Here are 9 point defects in crystals that contain tin, each with its maximum shift of a host atom and outward shift of the neighbours. The numbers come from calculations with PBE, run in the unnamed plane-wave code.

```json
[
  {"crystal": "Si7Ge4Sn", "crystal structure": "Cm", "defect": "Si vacancy (site 6 of 7), cell of 23 atoms", "max. shift of a host atom (Å)": 1.901, "mean outward shift of neighbours (Å)": -0.44},
  {"crystal": "SnC", "crystal structure": "P6_3mc", "defect": "Sn vacancy (site 1 of 3), cell of 35 atoms", "max. shift of a host atom (Å)": 0.276, "mean outward shift of neighbours (Å)": 0.27},
  {"crystal": "Si6GeSnC6", "crystal structure": "R3m", "defect": "C vacancy (site 5 of 6), cell of 41 atoms", "max. shift of a host atom (Å)": 0.199, "mean outward shift of neighbours (Å)": -0.01},
  {"crystal": "ZrSnSe4", "crystal structure": "–", "defect": "Se-on-Sn antisite, sheet, cell of 36 atoms", "max. shift of a host atom (Å)": 0.176, "mean outward shift of neighbours (Å)": -0.09},
  {"crystal": "Sr2TiSnO6", "crystal structure": "I4/m", "defect": "Sr vacancy, cell of 29 atoms", "max. shift of a host atom (Å)": 0.334, "mean outward shift of neighbours (Å)": 0.06},
  {"crystal": "SnPN3", "crystal structure": "Amm2", "defect": "P vacancy, cell of 29 atoms", "max. shift of a host atom (Å)": 0.402, "mean outward shift of neighbours (Å)": 0.18},
  {"crystal": "SnPb2Se3", "crystal structure": "P-3m1", "defect": "Sn-on-Se antisite (next to 3 Pb and 3 Sn), cell of 24 atoms", "max. shift of a host atom (Å)": 0.130, "mean outward shift of neighbours (Å)": 0.00},
  {"crystal": "Si3Ge10Sn3", "crystal structure": "Imm2", "defect": "Ge-on-Sn antisite (next to 2 Ge and 2 Si), cell of 32 atoms", "max. shift of a host atom (Å)": 0.118, "mean outward shift of neighbours (Å)": -0.11},
  {"crystal": "Si4SnC5", "crystal structure": "R3m", "defect": "C vacancy (site 5 of 5), cell of 29 atoms", "max. shift of a host atom (Å)": 0.200, "mean outward shift of neighbours (Å)": -0.03}
]
```

Of all the crystals here, the Si vacancy in Si7Ge4Sn has the largest maximum shift of a host atom, at 1.901 Å. The Ge-on-Sn antisite in Si3Ge10Sn3 has the smallest, at 0.118 Å. In this table, the outward shift of the neighbours and the maximum shift of a host atom show no clear relation.